**Formation energy and band gap, crystals of space group Cmc2_1**

Calculated formation energy and band gap of 12 crystals of space group Cmc2_1. Method PBE, program VASP.

| crystal | formation energy (eV/atom) | band gap (eV) |
|---|---|---|
| PdPt2S3 | −0.1536 | 0.0 |
| Sc2HfGeO7 | −2.8304 | 1.8 |
| Bi2SiO5 | −1.8483 | 2.7 |
| MgCd2O3 | −1.5497 | 0.6 |
| Si5C | 0.2706 | 0.0 |
| MgTi2O5 | −3.0051 | 2.8 |
| PdPt2Se3 | −0.1497 | 0.0 |
| NbSi2C3 | −0.0031 | 0.0 |
| InCdAgSb2 | 0.0541 | 0.0 |
| Sc3BN4 | −1.3349 | 0.8 |
| PdPt2Te3 | −0.2606 | 0.0 |
| MgHg2O3 | −0.9861 | 0.0 |

The highest formation energy belongs to Si5C at 0.2706 eV/atom, the lowest formation energy to MgTi2O5 at −3.0051 eV/atom. Formation energy tends to fall as band gap rises in this table. An exception is Bi2SiO5: its band gap is larger than that of Sc2HfGeO7 (2.7 eV against 1.8 eV), yet its formation energy is higher (−1.8483 eV/atom against −2.8304 eV/atom). PdPt2S3 −0.1536 eV/atom, PdPt2Se3 −0.1497 eV/atom, PdPt2Te3 −0.2606 eV/atom: only one element changes, down a group, and formation energy does not move one way only. Crystals that contain oxygen (5 of them) average −2.0439 eV/atom in formation energy, against −0.2253 eV/atom for the others.